The table lists the ionisation energy, electron affinity and band gap of 8 films that contain nitrogen, calculated with HSE06@PBE in GPAW 26.7.0. Structural relaxation was carried out separately, with PBE, before these values were calculated.

```
crystal,crystal structure,film,ionisation energy (eV),electron affinity (eV),band gap (eV)
Al5GaN6(10-10),P31m,4.7 Å,6.274,3.17,3.11
InAlN2(100),Pna2_1,14.4 Å,6.109,4.10,2.01
Si15P2N18(0001),–,"7 Å, P at the surface",6.696,3.93,2.76
Al2GaAsN2(100),P2_1,5.2 Å,6.135,3.86,2.27
AlIn2N3(100),–,"10 Å, In at the surface",5.996,4.21,1.79
YN(001),rock salt,14.7 Å,3.957,2.64,1.32
ZnGeN2(010),Pna2_1,13.0 Å,6.960,4.14,2.83
YInN2(100),P4/nmm,6.9 Å,4.572,3.46,1.11
```

Crystals with a larger band gap generally have a higher ionisation energy as well, though not without exception. Al5GaN6(10-10) and Si15P2N18(0001) run against this trend. The band gap of Al5GaN6(10-10) is larger (3.11 eV versus 2.76 eV), while its ionisation energy is lower (6.274 eV versus 6.696 eV).